### Computed maximum shift of a host atom, outward shift of the neighbours and gap between filled and empty levels of selected point defects in crystals that contain tin

Below are the maximum shift of a host atom, outward shift of the neighbours and gap between filled and empty levels of 6 point defects in crystals that contain tin. The values are results of r2SCAN calculations carried out with the unnamed code.

| crystal | crystal structure | defect | max. shift of a host atom (Å) | mean outward shift of neighbours (Å) | gap between filled and empty levels (eV) |
|---|---|---|---|---|---|
| Sn4TeS7 | – | Sn vacancy (next to 6 S), sheet, cell of 35 atoms | 0.84 | -0.2 | 1.0 |
| Ba2ZrSnO6 | P4/mmm | O vacancy (next to 2 Zr), cell of 29 atoms | 0.04 | 0.0 | 0.6 |
| Ge3SnTe3Se | Pm | Se-on-Te antisite (site 1 of 3), cell of 32 atoms | 0.15 | -0.1 | 0.5 |
| CdSn3Se4 | R-3m | Sn-on-Se antisite (next to 6 Sn), cell of 32 atoms | 0.16 | 0.0 | 0.0 |
| SnPb4TeSe4 | Cm | Pb vacancy (site 4 of 4), cell of 29 atoms | 0.28 | 0.1 | 0.0 |
| Ba3Sn2PbO9 | P-3m1 | Sn vacancy, cell of 29 atoms | 0.23 | 0.1 | 0.0 |

The mean gap between filled and empty levels is 0.2 eV for the 3 crystals that contain selenium and 0.5 eV for all other crystals in the table. There is a tendency for the gap between filled and empty levels to be smaller in crystals whose outward shift of the neighbours is larger. This does not hold for the O vacancy in Ba2ZrSnO6 and the Se-on-Te antisite in Ge3SnTe3Se: the O vacancy in Ba2ZrSnO6 has the larger outward shift of the neighbours of the two, 0.0 Å compared with -0.1 Å, while its gap between filled and empty levels of 0.6 eV is larger than the 0.5 eV of the Se-on-Te antisite in Ge3SnTe3Se.